**Crystals that contain gallium compared by band gap and bulk modulus**

For 8 crystals that contain gallium, the band gap and bulk modulus were calculated with r2SCAN, using the unnamed plane-wave code. The results are collected in the table that follows. Mean atomic masses follow from the chemical formulas and are therefore not computed quantities.

\begin{tabular}{lrrrr}
\hline
crystal & structure & band gap (eV) & bulk modulus (GPa) & mean atomic mass (u) \\
\hline
Ga2O3 & corundum & 3.55 & 234 & 37 \\
K3GaF6 & Fm-3m & 6.97 & 44 & 30 \\
GaSb & I-4m2 & 0.00 & 58 & 96 \\
InGaP2 & R3m & 1.09 & 75 & 62 \\
YGa2 & AlB2 type & 0.00 & 80 & 76 \\
InGa3N4 & P3m1 & 1.07 & 176 & 48 \\
GaAs & P4/mmm & 0.00 & 72 & 72 \\
GaAsO4 & P3\_121 & 4.13 & 36 & 35 \\
\hline
\end{tabular}

A larger band gap usually goes along with a lower mean atomic mass, although the pattern is not strict. One departure from the rule concerns InGaP2 and InGa3N4. Although InGaP2 has the larger band gap (1.09 eV, compared with 1.07 eV), its mean atomic mass of 62 u is higher than the 48 u of InGa3N4.